For 11 crystals of space group Cmcm, the table gives mean nearest-neighbour distance, band gap and density as calculated with LAK in VASP 6.6.1. Mean atomic masses are taken from the formulas, not from the calculations.

| crystal | mean atomic mass (u) | mean nearest-neighbour distance (Å) | band gap (eV) | density (g/cm³) |
|---|---|---|---|---|
| MoB | 53.38 | 2.095 | 0.000 | 8.38 |
| CaIrO3 | 56.06 | 2.097 | 0.000 | 7.93 |
| TlPbI3 | 158.46 | 3.341 | 2.633 | 5.88 |
| Zr3AlN | 62.93 | 2.421 | 0.000 | 5.80 |
| MgSn2O5 | 42.71 | 2.015 | 2.802 | 5.42 |
| CsPbI3 | 144.16 | 3.412 | 2.898 | 4.97 |
| MgZr2O5 | 35.84 | 2.032 | 4.978 | 4.35 |
| TiSi2 | 34.68 | 2.494 | 0.000 | 4.03 |
| MgTi2O5 | 25.00 | 1.906 | 3.306 | 3.58 |
| Li4GeO4 | 18.27 | 1.861 | 4.984 | 3.11 |
| Li4SiO4 | 13.32 | 1.776 | 6.360 | 2.45 |

As a rule, where the band gap is larger, the density is lower. MgSn2O5 and TiSi2 run against this: MgSn2O5 has the larger band gap (2.802 eV against 0.000 eV), yet its density is higher (5.42 g/cm³ against 4.03 g/cm³). The 6 crystals that contain oxygen have a mean band gap of 3.738 eV, the others one of 1.106 eV.